Table of product of resistivity and mean free path and c-axis Drude plasma energy: crystals that contain nickel

For 13 crystals that contain nickel, the product of resistivity and mean free path and c-axis Drude plasma energy were calculated with PBEsol using the unnamed plane-wave code, and the table gives the results.

```
crystal,structure,resistivity × mean free path (×10⁻¹⁶ Ω m²),c-axis Drude plasma energy (eV)
Ni2C,I4/mcm,21.130,2.073
Al3NiCuIr,P4mm,17.888,3.119
CoNiSi4,P4/mmm,14.690,5.299
In3Ni2,P-3m1,14.137,4.351
TiAl2Ni,P4/mmm,12.248,4.433
NiIrGe,P4/nmm,10.670,3.812
NiAuSn2,P-3m1,10.291,4.960
In4NiCu,P4/mmm,9.887,7.178
TiNi,P4/nmm,9.203,3.342
NiCu2Ag,I4/mmm,9.190,6.327
AlNi,R-3m,9.127,7.876
NiCu2Ag,P4mm,8.674,5.929
NiCuSn,P3m1,8.262,6.290
```

Crystals with a larger product of resistivity and mean free path mostly have a lower c-axis Drude plasma energy. CoNiSi4 and TiNi run against this tendency: CoNiSi4 has the larger product of resistivity and mean free path (14.690 ×10⁻¹⁶ Ω m² against 9.203 ×10⁻¹⁶ Ω m²), yet its c-axis Drude plasma energy is higher, 5.299 eV against 3.342 eV.

The comparison of In4NiCu with NiCu2Ag (P4mm) gives one more exception. Although In4NiCu has the larger product of resistivity and mean free path (9.887 ×10⁻¹⁶ Ω m² against 8.674 ×10⁻¹⁶ Ω m²), its c-axis Drude plasma energy is higher than that of NiCu2Ag (P4mm) (7.178 eV against 5.929 eV). With almost equal products of resistivity and mean free path of 9.203 ×10⁻¹⁶ Ω m² and 9.190 ×10⁻¹⁶ Ω m², the crystals TiNi and NiCu2Ag (I4/mmm) still differ in c-axis Drude plasma energy, at 3.342 eV and 6.327 eV. The c-axis Drude plasma energy ranges from 2.073 eV for Ni2C to 7.876 eV for AlNi.